### Heat capacity at 300 K and transverse speed of sound of crystals that contain calcium

The heat capacity at 300 K and transverse speed of sound in this table come from PET-OMAD-S calculations in UPET 0.3.1 and cover 12 crystals that contain calcium.

```
crystal,structure,isobaric heat capacity at 300 K (J/(K·mol of atoms)),transverse speed of sound (km/s)
CaH2,Pnma,13,3.95
SrCa3F8,Pm-3m,23,3.39
Ca2BrN,R-3m,23,3.26
SrCa3Br2N2,Pm,23,3.01
CaMoO4,I4_1/a,19,2.85
CsCaF3,cubic perovskite,23,2.66
CaCN2,R-3m,17,2.62
CaNi2Ge2,I4/mmm,24,2.45
CaNi2As2,I4/mmm,25,2.38
CaSn,Cmcm,25,2.23
CaAuSb,half-Heusler,25,2.00
Sr2CaBi2,P-3m1,25,1.51
```

Of all entries, CaH2 has the highest transverse speed of sound, at 3.95 km/s, and Sr2CaBi2 has the lowest, at 1.51 km/s. On the whole, transverse speed of sound falls as heat capacity at 300 K rises in this table, with some exceptions. SrCa3F8 does not fit the trend. Compared with CaCN2, its heat capacity at 300 K is higher (23 J/(K·mol of atoms) against 17 J/(K·mol of atoms)), while its transverse speed of sound is higher (3.39 km/s against 2.62 km/s).